Below are the density of states near the Fermi level and Fermi velocity of 10 crystals of three elements, obtained from PBE calculations in CP2K. All structures were first relaxed with LDA and then used for these calculations. The mean atomic mass is independent of the calculations, being determined by the formula.

```
crystal     structure  DOS within 0.2 eV of the Fermi level (states/eV per atom)  mean Fermi velocity (×10⁵ m/s)  mean atomic mass (u)
CuPtSn2         P-3m1                                                       0.35                           9.325                124.01
HfTaC2           R-3m                                                       0.26                           7.776                 95.87
Nb2CN            R-3m                                                       0.31                           7.344                 52.96
TaMoN2          P-3m1                                                       0.39                           6.198                 76.23
YTaC2            R-3m                                                       0.16                           5.030                 73.47
MnZn2Ni        P4/mmm                                                       0.58                           4.296                 61.10
Zr2InAg          P4mm                                                       0.83                           3.487                101.28
FeNiB2           Amm2                                                       0.39                           3.394                 34.04
NbNiSi   half-Heusler                                                       0.89                           3.278                 59.89
Fe2SeO          I-4m2                                                       0.72                           1.489                 51.66
```

The lowest density of states near the Fermi level, 0.16 states/eV per atom, belongs to YTaC2, and the highest, 0.89 states/eV per atom, to NbNiSi. The Fermi velocity broadly decreases as the density of states near the Fermi level increases across the table. One departure from this trend concerns CuPtSn2 and YTaC2. Although the density of states near the Fermi level of CuPtSn2 is higher (0.35 states/eV per atom versus 0.16 states/eV per atom), its Fermi velocity is higher (9.325 ×10⁵ m/s versus 5.030 ×10⁵ m/s).